Point defects in crystals that contain silicon and their calculated change in volume per atom and distance to the site's neighbours

The table below lists the change in volume per atom and distance to the site's neighbours of 8 point defects in crystals that contain silicon. All values were calculated with SevenNet-l3i5 in SevenNet 0.13.0.

| crystal | crystal structure | defect | change in volume (%) | mean distance to neighbours (Å) |
|---|---|---|---|---|
| SiGeSn2 | P3m1 | In-doped, cell of 32 atoms | 0.10 | 2.6701 |
| Si2CO6 | C2 | 16.7% B | 0.41 | 1.4653 |
| CoNiSi4 | Pmmn | Ru-doped, cell of 24 atoms | 2.38 | 2.4265 |
| V3Co4MoSi4 | P-43m | 25% Ga | 1.28 | 2.4212 |
| SiO2 | C2/c | 2.78% Br | 4.48 | 2.3618 |
| NiSi2 | fluorite | Co-doped, cell of 24 atoms | -0.88 | 2.3192 |
| CoSi | CsCl type | Li-doped, cell of 32 atoms | 0.70 | 2.4934 |
| TiSi2 | Fddd | 4.17% Ga | 0.75 | 2.7077 |

Of all entries, SiO2 with 2.78% Br shows the largest change in volume per atom, at 4.48 %, while Co-doped NiSi2 shows the smallest change in volume per atom, at -0.88 %. No clear trend links the change in volume per atom to the distance to the site's neighbours in this table. The distance to the site's neighbours hardly distinguishes SiO2 with 2.78% Br (2.3618 Å) from Co-doped NiSi2 (2.3192 Å), but the change in volume per atom does: 4.48 % against -0.88 %.